This data set contains 15 crystals of four elements. For each, UPET with PET-OMat-S provides the calculated Debye temperature, Poisson's ratio, Young's modulus and minimum optical phonon frequency.

```
crystal       structure  elastic Debye temperature (K)  Poisson's ratio  Young's modulus (GPa)  min. optical phonon at Γ (cm⁻¹)
Cd5Hg3SeS7          R3m                         193.25            0.348                     46                               17
Zn5Cd2Te6S          R3m                         193.76            0.310                     46                               20
AlGa2BiP4            Pm                         256.47            0.316                     57                               49
Ti2PdPtGe4           Pm                         265.61            0.363                     95                               64
Ni2PdRu2Si10        R3m                         301.54            0.417                     72                               41
Fe5NiGeSn          Amm2                         358.15            0.300                    141                               76
YTa3Mn3Ge6         P6mm                         375.82            0.237                    197                               77
Ta2VMoP4             Pm                         444.19            0.257                    240                              108
MnFeNi9Pd          P4mm                         457.95            0.293                    225                              102
SiGeSn2N4        Pmc2_1                         484.97            0.225                    182                               58
ZrHf6C4N3           R3m                         522.20            0.223                    396                               59
Y2ScAl2N5          C2/m                         622.02            0.258                    223                             -205
TiTaNbC3           I4mm                         660.16            0.239                    441                              155
TiCrAlC          P6_3mc                         686.37            0.193                    259                               98
Ti3V2C2N3           R3m                         830.92            0.257                    388                              107
```

A higher Young's modulus generally goes with a higher minimum optical phonon frequency in this table. The tendency does not hold for ZrHf6C4N3 and MnFeNi9Pd. Although ZrHf6C4N3 has a higher Young's modulus (396 GPa, against 225 GPa for MnFeNi9Pd), its minimum optical phonon frequency of 59 cm⁻¹ is lower than the 102 cm⁻¹ of MnFeNi9Pd. The table's highest minimum optical phonon frequency belongs to TiTaNbC3 (155 cm⁻¹), its lowest to Y2ScAl2N5 (-205 cm⁻¹). MnFeNi9Pd and Y2ScAl2N5 match closely in Young's modulus (225 GPa against 223 GPa) and still differ clearly in minimum optical phonon frequency (102 cm⁻¹ against -205 cm⁻¹). The 3 crystals that contain aluminium have a mean minimum optical phonon frequency of -19 cm⁻¹. The others average 74 cm⁻¹. Read each negative frequency in the table as an imaginary one. It indicates that the structure is not stable in this form.